Table of work function and mean nearest-neighbour distance for films that contain silicon

For 11 films that contain silicon I calculated the work function and mean nearest-neighbour distance with r2SCAN, using the unnamed code. The results are in the table below.

| crystal | crystal structure | film | work function (eV) | mean nearest-neighbour distance (Å) |
|---|---|---|---|---|
| Ir3Si2C(100) | – | 8 Å, C at the surface | 5.255 | 2.194 |
| CoNiSiGe(001) | – | 9 Å, Co at the surface | 4.539 | 2.309 |
| Ni2PtIrSi2Ge2(010) | – | 12 Å, Ir at the surface | 4.824 | 2.336 |
| RuSi(001) | P2_13 | 7.0 Å | 4.662 | 2.405 |
| Pd5PtSi3(010) | Amm2 | 11.1 Å | 4.661 | 2.407 |
| AlPd4Si3(001) | – | 12 Å, Al at the surface | 4.095 | 2.424 |
| TiPdSi2(010) | Pmc2_1 | 14.3 Å | 4.709 | 2.430 |
| W2MoSi6(001) | C222 | 6.6 Å | 4.152 | 2.511 |
| ZrTiSi2(100) | – | 10 Å, Zr at the surface | 3.510 | 2.547 |
| ThPd2Si2(100) | I4/mmm | 10.4 Å | 4.135 | 2.556 |
| ZrTiSi2Ge2(100) | C2 | 10.9 Å | 4.025 | 2.575 |

Of all entries, ZrTiSi2Ge2(100) has the largest mean nearest-neighbour distance, at 2.575 Å, and Ir3Si2C(100) has the smallest, at 2.194 Å. Sorting by mean nearest-neighbour distance puts the crystals roughly, but not exactly, in order of falling work function. One case against the trend: for TiPdSi2(010) the mean nearest-neighbour distance is 2.430 Å and the work function is 4.709 eV, for CoNiSiGe(001) the mean nearest-neighbour distance is 2.309 Å and the work function is 4.539 eV. The larger mean nearest-neighbour distance here comes with the larger work function.